The table collects calculated surface energy relative to the bulk and H2, electron affinity and ionisation energy for 8 films with (100) faces. The method was PBEsol, and the program GPAW 26.7.0.

| crystal | crystal structure | film | surface energy against bulk and H2 (J/m²) | electron affinity (eV) | ionisation energy (eV) |
|---|---|---|---|---|---|
| Si5Sn(100) | I-4m2 | 5.9 Å, H-capped | 0.193 | 3.57 | 4.5 |
| Si5C(100) | I-4m2 | 7.1 Å, H-capped | -0.298 | 3.99 | 4.0 |
| Ge5Sn(100) | I-4m2 | 4.1 Å, H-capped | 0.363 | 3.44 | 4.7 |
| SiGe5(100) | Imm2 | 6.0 Å, H-capped | 0.333 | 3.28 | 4.6 |
| SiGe(100) | Iba2 | 10.2 Å, H-capped | 0.239 | 4.00 | 4.1 |
| Si3GeSn2(100) | I-4m2 | 8.3 Å, H-capped | 0.271 | 3.65 | 4.5 |
| Si2Ge3Sn(100) | I-4m2 | 6.1 Å, H-capped | 0.290 | 3.47 | 4.5 |
| Ge(100) | P4_32_12 | 14.8 Å, H-capped | 0.503 | 3.99 | 4.9 |

- As a rule, though not always, the crystals whose ionisation energy is higher are also those whose surface energy relative to the bulk and H2 is higher.
- An exception is Si5Sn(100): its ionisation energy is higher than that of SiGe(100) (4.5 eV against 4.1 eV), yet its surface energy relative to the bulk and H2 is lower (0.193 J/m² against 0.239 J/m²).
- Looking down the column for surface energy relative to the bulk and H2, we find the highest value for Ge(100) (0.503 J/m²) and the lowest for Si5C(100) (-0.298 J/m²).